Maximum atomic spin moment and band gap on the k-point mesh of crystals that contain sodium from calculation

We calculate the maximum atomic spin moment and band gap on the k-point mesh of 17 crystals that contain sodium with r2SCAN, using VASP 6.6.1, and collect the results in the table below. Before these calculations, another method, PBE+U, relaxed the structures. Gaps under 0.1 eV are given as zero. Unlike the other columns, the mean atomic mass comes from the chemical formula, not from a calculation.

| crystal | mean atomic mass (u) | max. spin moment of an atom (μB) | gap on the k-point mesh (eV) |
|---|---|---|---|
| Na3Tl3CoO4 (P6_3mc) | 73.19 | 2.51 | 0.85 |
| NaTlNiO2 (P2_1/c) | 63.61 | 1.56 | 0.95 |
| NaMnPbO4 (Cmcm) | 49.87 | 1.76 | 0.66 |
| NaHfCrO4 (Pmc2_1) | 45.35 | 2.91 | 2.30 |
| Na11Mn2Tl3O9 (P3) | 44.80 | 4.36 | 0.45 |
| Rb2NaCo3F12 (C2/m) | 33.26 | 3.22 | 1.16 |
| NaFe2Ge3O9 (P-1) | 33.10 | 4.06 | 0.00 |
| Na2MnGe3O9 (P6_3/m) | 30.85 | 2.88 | 2.73 |
| CsNa3Mn2F12 (P-4m2) | 29.99 | 2.82 | 3.24 |
| KNaMnO2 (Cccm) | 29.80 | 4.30 | 1.38 |
| NaTi4Co3O12 (Immm) | 29.16 | 1.99 | 0.00 |
| K3Na3MnO4 (P6_3mc) | 27.75 | 4.35 | 1.16 |
| NaVMnO4 (Pnma) | 27.55 | 4.49 | 2.01 |
| NaCrFeF6 (P1) | 27.20 | 3.74 | 0.57 |
| Na4Cr2O5 (Fddd) | 25.09 | 2.79 | 0.86 |
| Na2MnSiO5 (P4/nmm) | 23.22 | 2.74 | 1.43 |
| Na2Li2MnO4 (Cmcm) | 19.87 | 2.71 | 0.49 |

NaVMnO4 has the largest maximum atomic spin moment in the table, 4.49 μB, and NaTlNiO2 has the smallest, 1.56 μB. If you sort by maximum atomic spin moment, the mean atomic masses come out with no clear pattern.